Computed maximum shift of a host atom, outward shift of the neighbours and gap between filled and empty levels for point defects in crystals that contain aluminium

For 6 point defects in crystals that contain aluminium we calculated the maximum shift of a host atom, outward shift of the neighbours and gap between filled and empty levels with PBE, using GPAW. The results are collected in the table below.

```
crystal    crystal structure                                                       defect  max. shift of a host atom (Å)  mean outward shift of neighbours (Å)  gap between filled and empty levels (eV)
Al3Ga4As7                 Cm                   Al vacancy (site 1 of 3), cell of 41 atoms                           0.28                                  -0.2                                      0.00
AlInAsP                  R3m                                 Al vacancy, cell of 27 atoms                           0.61                                  -0.1                                      0.00
AlGa2Sb3                P3m1  Al-on-Sb antisite (next to 3 Al and 1 Ga), cell of 24 atoms                           0.15                                  -0.1                                      0.00
Ga3AlAs4                P3m1            Al-on-Ga antisite (site 2 of 3), cell of 32 atoms                           0.01                                   0.0                                      0.46
AlGa2As3                  Pm            Ga-on-Al antisite (site 2 of 2), cell of 24 atoms                           0.01                                   0.0                                      0.49
GaAlAs2                  R3m                          As-on-Ga antisite, cell of 28 atoms                           0.16                                   0.1                                      0.63
```

In general, the outward shift of the neighbours tends to be larger where the gap between filled and empty levels is larger.